**Formation energy, maximum atomic spin moment and volume per atom for a set of crystals of space group Pmmm**

The formation energy, maximum atomic spin moment and volume per atom in the following table are calculated values. They were obtained with PBE in the unnamed code for 7 crystals of space group Pmmm. The volumes here come from PBE, which usually places them slightly above measured values. The densities are therefore slightly too low.

```
crystal    formation energy (eV/atom)  max. spin moment of an atom (μB)  volume per atom (Å³)
HfTi2VO8                       -2.885                             0.829                11.092
Cr3NiC4                         0.304                             1.301                 8.558
Fe2PdPt                        -0.146                             2.993                13.949
FeCoPd2                         0.003                             3.054                13.621
MnFe2Ni5                       -0.045                             3.158                11.457
HfTi2VS8                       -1.099                             0.981                20.284
HfTi2VSe8                      -0.889                             1.267                23.585
```

As a tendency, a crystal with a larger maximum atomic spin moment also has a higher formation energy. MnFe2Ni5 and Cr3NiC4 go against this tendency. The maximum atomic spin moment is 3.158 μB for MnFe2Ni5 and 1.301 μB for Cr3NiC4, so it is larger for MnFe2Ni5, but the formation energy of MnFe2Ni5 is lower: -0.045 eV/atom compared with 0.304 eV/atom. With 3.158 μB, the maximum atomic spin moment of MnFe2Ni5 is the largest in this table. The maximum atomic spin moment of HfTi2VO8, 0.829 μB, is the smallest.